**Calculated ionisation energy and minimum direct gap for films with (100) faces**

Each row is one of 16 films with (100) faces. The columns give the ionisation energy and minimum direct gap. These are calculated values (revPBE, SIESTA 5.4.2). Before these calculations, the structures were relaxed with a different method, PBE.

| crystal | crystal structure | film | ionisation energy (eV) | minimum direct gap (eV) |
|---|---|---|---|---|
| YSc4N5(100) | C2/m | 18.8 Å | 3.3 | 0.4 |
| Ga5Sb4As(100) | I-4m2 | 4.3 Å | 4.6 | 0.9 |
| Al2GaAs3(100) | I-4m2 | 8.1 Å | 5.0 | 1.7 |
| SrZrTiPbO6(100) | I-4 | 8.6 Å | 5.5 | 2.5 |
| Zn2CdSeS2(100) | Imm2 | 6.0 Å | 5.6 | 2.2 |
| Al4GaAs2P3(100) | Imm2 | 4.0 Å | 5.6 | 2.2 |
| HfO2(100) | P4_2/nmc | 3.6 Å | 6.0 | 4.0 |
| ZnSiO3(100) | C2/m | 10.0 Å | 6.2 | 1.7 |
| TaVO5(100) | Pmn2_1 | 7.5 Å | 6.5 | 2.0 |
| SiGeN2O(100) | P2_1 | 19.3 Å | 6.6 | 3.1 |
| TiWO5(100) | Pmn2_1 | 7.6 Å | 6.7 | 2.3 |
| ZrO2(100) | Pca2_1 | 10.6 Å | 6.7 | 3.8 |
| AlGaO3(100) | C2/m | 20.9 Å | 6.8 | 2.8 |
| ZrHfO4(100) | I-4m2 | 4.0 Å | 7.1 | 4.7 |
| NbAlO4(100) | C2/m | 11.7 Å | 7.5 | 3.3 |
| SiGeO4(100) | Cmmm | 6.1 Å | 8.0 | 3.0 |

- YSc4N5(100) has the smallest minimum direct gap of all entries. ZrHfO4(100) has the largest minimum direct gap.
- As a rule, a larger minimum direct gap comes with a higher ionisation energy. There may be exceptions.
- Take HfO2(100) and AlGaO3(100). The minimum direct gap of HfO2(100) is larger (4.0 eV vs. 2.8 eV), but its ionisation energy is lower (6.0 eV vs. 6.8 eV). This goes against the trend.
- Group the crystals by whether they contain oxygen. The 11 that do have a mean minimum direct gap of 3.0 eV. Those that do not have a mean of 1.5 eV.